**Data brief: transverse speed of sound and elastic constant C33 of crystals that contain carbon**

The table lists the transverse speed of sound and elastic constant C33 of 8 crystals that contain carbon, calculated with r2SCAN in VASP 6.6.1.

```
crystal	structure	transverse speed of sound (km/s)	C33 (GPa)
Ta2C	CdI2 type	3.17	531.2
HfCrC2	P4/mmm	3.52	474.4
ZrHfC2	P4/mmm	4.39	503.6
Zr2BC	P4/mmm	4.49	400.0
HfTiC2	P4/mmm	4.58	530.2
Si3C	P3m1	5.25	345.9
Si7C	P-4m2	5.59	199.7
Al4CSN2	I-42m	5.81	226.7
```

The elastic constant C33 mostly fell as the transverse speed of sound rose across the table. HfTiC2 (transverse speed of sound 4.58 km/s, elastic constant C33 530.2 GPa) and HfCrC2 (transverse speed of sound 3.52 km/s, elastic constant C33 474.4 GPa) did not fit: the crystal with the higher transverse speed of sound had the higher elastic constant C33. Al4CSN2 had the highest transverse speed of sound, at 5.81 km/s, and Ta2C the lowest, at 3.17 km/s.